## Elastic constant C33 and formation energy of crystals of space group P-4m2 that contain phosphorus

In the table, 15 crystals of space group P-4m2 that contain phosphorus are given with their elastic constant C33 and formation energy, which were obtained from PBE calculations in VASP.

```
crystal,C33 (GPa),formation energy (eV/atom)
GaAlP2,125,-0.5238
AlBP2,231,-0.2652
GaBP2,217,-0.1924
Ga2SbP,94,-0.2147
InBP2,192,0.0637
Zn3Sn2PbP6,93,-0.1308
AlGaIn2P4,104,-0.3588
Al2SbP,97,-0.3238
Ga2AsP,112,-0.3765
AlInP2,103,-0.4174
GaInP2,105,-0.3033
Mg2PbP2,115,-0.2615
Al2AsP,114,-0.5520
In2AsP,77,-0.2294
Hg2PbP2,89,0.3154
```

When the elastic constant C33 and the formation energy are compared across the table, no consistent relation is found.